The table below lists the band gap, mean nearest-neighbour distance, surface energy and electron affinity of 8 films with (001) faces. All values were calculated with r2SCAN in the unnamed plane-wave code.

```
crystal,crystal structure,film,band gap (eV),mean nearest-neighbour distance (Å),surface energy (J/m²),electron affinity (eV)
RbF(001),rock salt,23.0 Å,5.72,2.796,0.19,0.334
NaSb(001),P2_1/c,16.4 Å,1.00,3.038,0.23,2.521
InSb(001),Pa-3,11.9 Å,0.40,2.796,0.36,4.172
CdO(001),rock salt,18.8 Å,0.20,2.348,0.77,4.777
Li2TiF6(001),P4_2/mnm,4.5 Å,5.25,1.878,0.34,3.642
CaBr2(001),rutile,11.0 Å,4.94,2.822,0.38,1.691
TiO2(001),I4_1/amd,14.6 Å,1.77,1.931,1.29,4.686
GeN2(001),Pa-3,7.0 Å,1.35,1.621,1.91,3.796
```

The largest band gap belongs to RbF(001) (5.72 eV), and the smallest to CdO(001) (0.20 eV). As a general tendency, the band gap is smaller where the electron affinity is larger. The trend is not followed by TiO2(001) and NaSb(001). The electron affinity of TiO2(001) is larger (4.686 eV, against 2.521 eV for NaSb(001)), while the band gap of TiO2(001), at 1.77 eV, is larger than the 1.00 eV of NaSb(001).